The following 8 crystals of space group I-42d were calculated with PBE+D3 in SIESTA, and the table gives their lattice parameter c and volume per atom.

```
crystal  c (Å)  volume per atom (Å³)
MgSiP2   10.18                  21.0
ZnGeAs2  11.34                  23.1
MgSnP2   11.60                  25.3
ZnSnAs2  11.87                  25.7
LiGaTe2  12.04                  30.0
AlAgTe2  12.05                  30.8
GaAgTe2  12.20                  31.1
LiInTe2  12.82                  32.9
```

In this table the lattice parameter c is largest for LiInTe2 and smallest for MgSiP2, with values of 12.82 Å and 10.18 Å. Sorted by lattice parameter c, the crystals fall in exactly the same order as sorted by volume per atom, without exception. Averaged over the 4 crystals that contain tellurium, the lattice parameter c is 12.28 Å, against 11.25 Å for the remaining crystals.